### Table: transverse speed of sound and refractive index for crystals that contain antimony

What follows are 10 crystals that contain antimony with their transverse speed of sound and refractive index. Every value comes from our own PBEsol calculations in Quantum ESPRESSO 7.5.

<table>
<tr><th>crystal</th><th>structure</th><th>transverse speed of sound (km/s)</th><th>long-wavelength refractive index</th></tr>
<tr><td>NaSbO3</td><td>R-3</td><td>2.768</td><td>1.8</td></tr>
<tr><td>Sr3SbCl3</td><td>Pm-3m</td><td>2.361</td><td>2.1</td></tr>
<tr><td>B12SbP</td><td>R3m</td><td>6.696</td><td>2.8</td></tr>
<tr><td>NaLi2Sb</td><td>Heusler</td><td>2.700</td><td>3.0</td></tr>
<tr><td>Al6SbAs4P</td><td>Cm</td><td>3.249</td><td>3.1</td></tr>
<tr><td>SrMg2Sb2</td><td>P-3m1</td><td>2.528</td><td>3.2</td></tr>
<tr><td>BSb</td><td>zinc blende</td><td>3.744</td><td>3.4</td></tr>
<tr><td>AlSb</td><td>zinc blende</td><td>2.616</td><td>3.5</td></tr>
<tr><td>TiCoSb</td><td>half-Heusler</td><td>3.264</td><td>4.5</td></tr>
<tr><td>TaFeSb</td><td>half-Heusler</td><td>2.873</td><td>4.6</td></tr>
</table>

Plotting the refractive index against the transverse speed of sound for this set gives no clear pattern. The highest refractive index belongs to TaFeSb, with 4.6, and the lowest refractive index to NaSbO3, with 1.8.